# Calculated effective electron mass, minimum direct gap and formation energy for crystals that contain selenium

For 12 crystals that contain selenium, the effective electron mass, minimum direct gap and formation energy given here were computed with PBE+D3(BJ), using VASP 6.6.1.

```
crystal             electron mass (mₑ)  minimum direct gap (eV)  formation energy (eV/atom)
In8Se7S (Cm)                     0.072                      0.3                       -0.49
Ga8TeSe7 (P3m1)                  0.097                      0.5                       -0.51
AlBiTeSe2 (R3m)                  0.229                      0.7                       -0.42
Zr3SeS5 (P3m1)                   0.562                      1.0                       -1.61
Ga8Se5S3 (P3m1)                  0.147                      1.0                       -0.61
ZnPbTeSe (R3m)                   0.284                      1.0                       -0.24
AlAsSe2S2 (P-4)                  0.745                      1.2                       -0.37
Sn3SeS5 (R3)                     0.361                      1.3                       -0.50
K4SrSe2F2 (P4/mmm)               0.440                      1.3                       -1.70
WMoSe4 (P-6m2)                   0.494                      1.3                       -0.62
Hf2SeS3 (P-3m1)                  0.543                      1.3                       -1.61
YAgTeSe (R3m)                    0.733                      1.7                       -1.01
```

At 0.745 mₑ, the effective electron mass of AlAsSe2S2 is the largest listed, whereas that of In8Se7S, at 0.072 mₑ, is the smallest. As a rule, though with exceptions, a crystal whose effective electron mass is larger also has a larger minimum direct gap.

Among the crystals that break the pattern are Zr3SeS5 and Sn3SeS5, where a larger effective electron mass for Zr3SeS5 (0.562 mₑ against 0.361 mₑ) goes with a smaller minimum direct gap (1.0 eV against 1.3 eV). Another departure from the trend appears with AlAsSe2S2 and K4SrSe2F2. Although the effective electron mass of AlAsSe2S2 is larger (0.745 mₑ compared with 0.440 mₑ for K4SrSe2F2), its minimum direct gap (1.2 eV) is smaller than that of K4SrSe2F2 (1.3 eV).